I calculated the mean nearest-neighbour distance, density and band gap of 7 crystals of space group C2/m with PBE, using CP2K 2026.2, and collected the results in the following table. The mean atomic mass was not calculated in the runs. It was worked out from the chemical formula.

| crystal | mean nearest-neighbour distance (Å) | density (g/cm³) | band gap (eV) | mean atomic mass (u) |
|---|---|---|---|---|
| MgH4Cl2O2 | 1.3854 | 1.75 | 5.20 | 15 |
| HfGeN2 | 2.1723 | 9.02 | 0.88 | 70 |
| CdPb3Se4 | 2.9796 | 7.61 | 0.75 | 131 |
| Si5Ge | 2.3701 | 2.82 | 0.35 | 36 |
| ZrHf6N7 | 2.2487 | 12.79 | 0.00 | 90 |
| Ta3S4 | 2.4770 | 9.15 | 0.00 | 96 |
| Ta2Mo2CN3 | 2.1683 | 12.12 | 0.00 | 76 |

Crystals with a larger band gap tended to have a lower density. HfGeN2 and Si5Ge went against this. With 0.88 eV, HfGeN2 had a larger band gap than Si5Ge, which had 0.35 eV. Even so, the density of HfGeN2, 9.02 g/cm³, was higher than that of Si5Ge, 2.82 g/cm³.